Calculated values of minimum direct gap and effective electron mass across crystals of space group Cmmm

For 9 crystals of space group Cmmm, we calculated the minimum direct gap and effective electron mass with r2SCAN, using VASP 6.6.1, and the results are collected in the table below. The mean atomic mass listed here is fixed by the formula and is therefore not an outcome of the calculations.

| crystal | minimum direct gap (eV) | mean atomic mass (u) | electron mass (mₑ) |
|---|---|---|---|
| Ca2Cl2O | 4.380 | 33.4 | 0.890 |
| Ba2SrHfTi2O9 | 2.656 | 52.0 | 0.746 |
| Ba3Zr2HfO9 | 4.048 | 61.1 | 0.517 |
| NaLiTa2O6 | 3.296 | 48.8 | 0.451 |
| HfSiGe2O8 | 3.001 | 40.0 | 0.357 |
| Ba3HfSn2O9 | 3.124 | 64.8 | 0.309 |
| SnBrCl | 2.196 | 78.0 | 0.301 |
| YSc2GaN4 | 0.903 | 38.1 | 0.285 |
| Pb2OF2 | 2.123 | 93.7 | 0.235 |

In general, the effective electron mass is larger where the minimum direct gap is larger, although the trend is not strict. Compare NaLiTa2O6 with Ba2SrHfTi2O9. The minimum direct gap is larger for NaLiTa2O6 (3.296 eV against 2.656 eV), but the effective electron mass of NaLiTa2O6 is smaller (0.451 mₑ against 0.746 mₑ). Among these crystals, Ca2Cl2O has the largest minimum direct gap at 4.380 eV, while YSc2GaN4 has the smallest at 0.903 eV.